What follows are the calculated formation energy, volume per atom and band gap of 13 crystals of two elements. The method was r2SCAN+rVV10, and the program was VASP. The mean atomic mass comes from the formula alone, not from the calculations.

```
crystal    structure  formation energy (eV/atom)  volume per atom (Å³)  mean atomic mass (u)  band gap (eV)
Ge3N4         P6_3/m                      −0.227                12.534                  39.1           2.51
GeC           P6_3mc                       0.324                12.026                  42.3           2.39
Se2C            Pbcn                       0.685                29.148                  56.7           2.21
WCl6           Im-3m                      −1.035                33.955                  56.6           2.10
GeC      zinc blende                       0.300                12.040                  42.3           1.86
CaC2          I4/mmm                      −0.185                15.790                  21.4           1.58
CdS        rock salt                      −0.771                20.134                  72.2           0.71
CrSe2       P6_3/mmc                      −0.426                18.980                  70.0           0.54
TiGe     zinc blende                       0.366                24.429                  60.2           0.41
InAs        wurtzite                      −0.351                28.177                  94.9           0.17
TiPd7          Fm-3m                      −0.328                14.762                  99.1           0.00
TiPt3     Cu3Au type                      −0.922                15.004                 158.3           0.00
HgCl       CsCl type                      −0.259                22.912                 118.0           0.00
```

The mean atomic mass and the band gap mostly pull in opposite directions. A higher mean atomic mass usually comes with a smaller band gap. The tendency does not hold for Se2C and CaC2. Of the two, Se2C has the higher mean atomic mass, at 56.7 u compared with 21.4 u. But its band gap of 2.21 eV is larger than the 1.58 eV of CaC2. The 4 crystals that contain carbon have a mean band gap of 2.01 eV. The others average 0.72 eV.